We report the density and formation energy of 10 crystals that contain tellurium. Every value results from a calculation with SevenNet-0 in SevenNet.

| crystal | structure | density (g/cm³) | formation energy (eV/atom) |
|---|---|---|---|
| CuAsTe2 | P-4m2 | 5.7 | -0.02 |
| Ge2Sb2TeSe2S2 | Cm | 4.9 | -0.19 |
| Cd2Pb3Te4Se | Cm | 7.5 | -0.41 |
| Zn3Te2Se | P3m1 | 5.3 | -0.55 |
| Zn3Te2Se | Imm2 | 5.3 | -0.56 |
| ZnCdTeSe | R3m | 5.4 | -0.57 |
| Cd4TeSeS2 | P1 | 5.1 | -0.58 |
| HfTe2 | CdI2 type | 7.9 | -0.84 |
| Mg4TeSe3 | Cm | 3.3 | -1.15 |
| LuScTe2 | R-3m | 7.4 | -1.17 |

CuAsTe2 has the highest formation energy in the table (-0.02 eV/atom), and LuScTe2 has the lowest formation energy (-1.17 eV/atom). In this set, the density does not follow the formation energy in any evident way. The density separates Mg4TeSe3 (3.3 g/cm³) from LuScTe2 (7.4 g/cm³), even though their formation energy nearly matches (-1.15 eV/atom and -1.17 eV/atom).

Calculations of this kind leave open whether each of these crystals can be synthesised. Some of them exist only as computed structures.